### The band gap, electron affinity and ionisation energy of films with (010) faces from calculation

The band gap, electron affinity and ionisation energy reported here for 7 films with (010) faces are calculated values. I obtained them with vdW-DF-cx, as implemented in SIESTA, and list them in the table. For the geometries, I used structures relaxed beforehand with a different method, PBEsol.

| crystal | crystal structure | film | band gap (eV) | electron affinity (eV) | ionisation energy (eV) |
|---|---|---|---|---|---|
| LiLa2TaO6(010) | P2_1/c | 8.6 Å | 3.518 | 1.879 | 5.40 |
| Mg2Be4P3N(010) | Cm | 3.5 Å | 2.467 | 2.877 | 5.34 |
| Ga3AsPN(010) | Cm | 5.5 Å | 0.647 | 4.584 | 5.23 |
| Sc2S3(010) | C2/m | 5.5 Å | 1.444 | 3.660 | 5.10 |
| ScInN2(010) | C2/m | 6.5 Å | 0.343 | 3.861 | 4.20 |
| CsGaSe3(010) | P2_1/c | 12.8 Å | 1.967 | 2.148 | 4.12 |
| ZrO2(010) | P2_1/c | 5.2 Å | 2.404 | 1.309 | 3.71 |

The band gap ranges from 0.343 eV for ScInN2(010) to 3.518 eV for LiLa2TaO6(010). The band gap and the electron affinity broadly run against each other in this table. A larger band gap usually comes with a smaller electron affinity.

An exception is LiLa2TaO6(010): its band gap of 3.518 eV is larger than that of ZrO2(010) (2.404 eV), but its electron affinity is larger, 1.879 eV compared with 1.309 eV. Splitting the table, the 3 crystals that contain nitrogen average 1.152 eV in band gap, while the others average 2.333 eV.